The following table covers 20 crystals of space group P3m1. Their effective hole mass and effective electron mass are not measured values but results of PBEsol calculations that I carried out with VASP.

```
crystal      hole mass (mₑ)  electron mass (mₑ)
AlInAs2                0.13               0.045
GaIn3P4                0.15               0.073
Si5Ge                  0.19               0.264
Zn6Te3Se2S             0.22               0.089
ScIn3N4                0.31               0.110
Zn2BeSe2S              0.31               0.155
Mg3Zn3Se5S             0.43               0.155
Cu2ICl                 0.44               0.188
Mg7CdTe2S6             0.46               0.253
Sc3GaIn4N8             0.48               0.176
Mg2Zn3PbTe6            0.50               0.784
Mg6Te2Se3S             0.51               0.206
MgPbSeS                0.59               0.417
Si3PbC4                0.59               0.341
Sc2AlInN4              0.61               0.252
ScGa4InN6              0.64               0.182
Si9GePb2C12            0.65               0.704
LaAlInN3               0.66               0.462
YAl4InN6               0.78               0.264
Y2ScAlGa4N8            1.07               0.235
```

As a tendency, the effective electron mass and the effective hole mass rise together: the crystals whose effective electron mass is larger are mostly those whose effective hole mass is larger. Mg2Zn3PbTe6 does not fit this tendency: its effective electron mass is larger than that of Y2ScAlGa4N8 (0.784 mₑ against 0.235 mₑ), yet its effective hole mass is smaller (0.50 mₑ against 1.07 mₑ). Y2ScAlGa4N8 has the largest effective hole mass in the table, at 1.07 mₑ, while AlInAs2 has the smallest, at 0.13 mₑ.

Calculations of this kind do not show whether all of these crystals can be made, and some of them exist only on paper.